## Worked example: formation energy and volume per atom for crystals of space group C2

The table lists 14 crystals of space group C2 together with their formation energy and volume per atom. All values were calculated with PBEsol in VASP 6.6.1.

```
crystal      formation energy (eV/atom)  volume per atom (Å³)
Hf3Si3P8                        −0.3776                 19.31
HfW2O6                          −2.1705                 13.75
AlIn3Hg2Se8                     −0.4896                 27.70
V4Pd5Pt3                        −0.4254                 13.96
HfTi3Si4Ge4                     −0.5632                 15.14
LuY3Mg2                          0.0413                 27.69
ZrTi3Mo4Si8                     −0.4180                 14.97
In4N3F3                         −0.9183                 14.04
Al4N3F3                         −2.0154                  9.71
ZnHgPbS3                        −0.3931                 22.21
Ga4N3F3                         −1.1792                 10.77
Li3Cu5O4                        −0.9279                 12.35
SiSe2                           −0.2602                 30.71
Al8Cu3Rh                        −0.3094                 14.69
```

The formation energy ranges from −2.1705 eV/atom for HfW2O6 to 0.0413 eV/atom for LuY3Mg2. So LuY3Mg2 has the highest value, and HfW2O6 has the lowest. A tendency appears when we sort by the formation energy. As the formation energy becomes higher, the volume per atom mostly becomes larger. An example against the trend is Al8Cu3Rh compared with AlIn3Hg2Se8. With −0.3094 eV/atom against −0.4896 eV/atom, Al8Cu3Rh has the higher formation energy. Its volume per atom, however, is smaller: 14.69 Å³ against 27.70 Å³. Consider only the 3 crystals that contain fluorine. Their mean formation energy comes to −1.3710 eV/atom. The remaining crystals give a mean of −0.5721 eV/atom.